# Table of gap between filled and empty levels and maximum atomic spin moment for point defects in crystals that contain cadmium

Below are calculated values of the gap between filled and empty levels and maximum atomic spin moment for 7 point defects in crystals that contain cadmium. The method is PBE+D3(BJ), and the program is CP2K 2026.2. The crystal structures had been relaxed with PBE before these calculations.

```
crystal    crystal structure                                                              defect  gap between filled and empty levels (eV)  max. spin moment of an atom (μB)
K2CdSiSe4                I-4                                          Bi-doped, cell of 32 atoms                                       0.7                              0.86
MgZnCdO3                Imm2                                          Cu-doped, cell of 30 atoms                                       0.5                              0.71
CdSnF6                   R-3  Sb-doped, +3% biaxial strain in the (0001) plane, cell of 32 atoms                                       0.1                              0.61
ZnIn4CdO8              F-43m                                 Zn-on-In antisite, cell of 28 atoms                                       0.0                              0.16
CsCdF3      cubic perovskite                                        Cd vacancy, cell of 34 atoms                                       0.0                              0.13
ZnCd5Se5S               P3m1                   Zn-on-Se antisite (site 2 of 5), cell of 36 atoms                                       0.0                              0.00
ZnCdTeSe                P3m1                                 Cd-on-Te antisite, cell of 36 atoms                                       0.0                              0.00
```

In most cases, a larger gap between filled and empty levels goes with a larger maximum atomic spin moment. The mean maximum atomic spin moment is 0.22 μB for the 4 crystals that contain zinc. It is 0.53 μB for the remaining crystals.